# Density and mean nearest-neighbour distance for a set of crystals of space group Pn-3m

Calculations with PET-OMat-S in UPET 0.3.1 were performed for 12 crystals of space group Pn-3m, and the resulting density and mean nearest-neighbour distance are collected in the table below. Unlike the other columns, the mean atomic mass was not calculated but derived from the formula.

```
crystal      density (g/cm³)  mean nearest-neighbour distance (Å)  mean atomic mass (u)
Mg3P2                   2.05                               2.6061                    27
Mg3ZnSi2                2.64                               2.7094                    32
Cu2Se                   4.85                               2.2550                    69
Sn3As2                  5.32                               2.9488                   101
Zn3As2                  5.41                               2.5831                    69
Sn3Sb2                  5.49                               3.0880                   120
Cd3As2                  5.95                               2.8058                    97
Cd3Sb2                  5.98                               2.9703                   116
Co2SiGe3                6.92                               2.4204                    61
Cd3Bi2                  7.13                               3.0572                   151
Hg3As2                  8.80                               2.8449                   150
CuAg2Au3Sn2            12.05                               2.9159                   138
```

- The lowest density is obtained for Mg3P2, with 2.05 g/cm³, and the highest for CuAg2Au3Sn2, with 12.05 g/cm³.
- As a rule, the crystals with the higher density are also those with the higher mean atomic mass.
- This does not hold for Co2SiGe3 and Sn3As2. The density of Co2SiGe3 is higher (6.92 g/cm³ against 5.32 g/cm³), but its mean atomic mass is lower (61 u against 101 u).
- Because density is the mean atomic mass divided by the volume per atom, the smaller density of Sn3As2 relative to Co2SiGe3 is explained by the room its atoms take up. Its volume per atom is 31.58 Å³, compared with 14.55 Å³ for Co2SiGe3, which more than offsets its heavier atoms.
- Another deviation is observed for CuAg2Au3Sn2 relative to Cd3Bi2. The density of CuAg2Au3Sn2 is higher (12.05 g/cm³ versus 7.13 g/cm³), whereas the mean atomic mass of CuAg2Au3Sn2, at 138 u, is lower than that of Cd3Bi2, at 151 u.
- Cd3Bi2 is the less dense of the two although its atoms are heavier. This is explained by the larger volume per atom of Cd3Bi2, 35.19 Å³ against 19.09 Å³ for CuAg2Au3Sn2. Since density is the mean atomic mass divided by the volume per atom, the larger volume outweighs the larger mass.
- The density is nearly the same for Zn3As2 and Sn3Sb2, at 5.41 g/cm³ and 5.49 g/cm³. Their mean atomic mass, however, is 69 u and 120 u.